The table lists the formation energy, band gap, density and volume per atom of 9 crystals of space group R3m that contain selenium, as calculated with LDA in VASP 6.6.1.

```
crystal      formation energy (eV/atom)  band gap (eV)  density (g/cm³)  volume per atom (Å³)
ScSbTeSe2                       -0.8099           0.34            5.898                  25.5
AlCuSeS                         -0.7069           0.25            4.351                  19.2
MgHgSe2                         -0.7042           0.19            5.941                  26.7
Sn3Pb4Se7                       -0.4898           0.00            7.706                  26.7
InSe                            -0.4765           0.20            5.770                  27.9
Zn2Cd2TeSe3                     -0.4704           0.00            5.780                  25.9
BiSbSe3                         -0.3072           0.00            7.156                  26.3
BiSb3Se6                        -0.2838           0.00            6.716                  25.9
ReTeSe                           0.0539           0.00           10.187                  21.3
```

The density ranges from 4.351 g/cm³ for AlCuSeS to 10.187 g/cm³ for ReTeSe. Crystals with a larger band gap tend to have a lower density. One exception concerns ScSbTeSe2 and InSe. The band gap is larger for ScSbTeSe2 (0.34 eV) than for InSe (0.20 eV), while the density of ScSbTeSe2, at 5.898 g/cm³, is higher than that of InSe, at 5.770 g/cm³.